The table lists the minimum direct gap and formation energy of 10 crystals of space group I4mm, calculated with PBE+D3(BJ) in VASP.

```
crystal    minimum direct gap (eV)  formation energy (eV/atom)
ZnCdSn2O4                     0.84                       -1.10
CdSnO2                        0.91                       -1.21
Ag4I2BrCl                     1.04                       -0.39
ZnSnO2                        1.27                       -1.33
MgSnS2                        1.31                       -0.92
MgZnSn2O4                     1.52                       -1.48
CaZnSn2O4                     1.80                       -1.62
ZnPb3O4                       1.85                       -1.11
MgSn3O4                       1.87                       -1.59
MgSnO2                        2.05                       -1.91
```

As a rule, a larger minimum direct gap goes with a lower formation energy in this table. MgSnS2 runs against this: its minimum direct gap is larger than that of CdSnO2 (1.31 eV against 0.91 eV), but its formation energy is higher (-0.92 eV/atom against -1.21 eV/atom). The highest formation energy belongs to Ag4I2BrCl, the lowest to MgSnO2.